## Computed volume per atom and formation energy for a set of crystals of space group Cm that contain phosphorus

The table lists the volume per atom and formation energy of 18 crystals of space group Cm that contain phosphorus, calculated with PBE in VASP 6.6.1. The mean atomic mass is not a calculated result but follows directly from the chemical formula.

```
crystal,volume per atom (Å³),formation energy (eV/atom),mean atomic mass (u)
GaIn5Sb5P,33.56,-0.122,107
In5Sb2As2P,31.53,-0.170,100
Ga3In3Sb4AsP,30.25,-0.154,96
AlInSbP,27.99,-0.225,74
In8SbAsP6,27.97,-0.197,81
AlIn4BiP4,27.46,-0.192,82
AlGaIn4AsP5,24.93,-0.299,65
Al2GaIn2P5,22.91,-0.414,51
Al6SbAsP4,22.69,-0.483,40
Al12Sb2AsP9,22.46,-0.496,38
Ca2MnP2,21.94,-0.891,39
Al3Ga2As2P3,21.92,-0.499,46
Al2GaAsP2,21.73,-0.506,43
Al5InP6,21.68,-0.550,36
AlIn5P2N4,17.93,-0.063,60
TaWMoP3,15.03,-0.662,92
GaB5P6,13.06,-0.275,26
B8PN7,6.62,-0.867,13
```

The largest volume per atom in the table is found for GaIn5Sb5P (33.56 Å³), the smallest for B8PN7 (6.62 Å³). A tendency is seen for the mean atomic mass to be higher where the volume per atom is larger. Against this tendency, the mean atomic mass of Al6SbAsP4 (40 u) is lower than that of TaWMoP3 (92 u), even though the volume per atom of Al6SbAsP4 (22.69 Å³) is larger than that of TaWMoP3 (15.03 Å³). A mean volume per atom of 28.06 Å³ is obtained for the 7 crystals that contain antimony, compared with 19.56 Å³ for the others.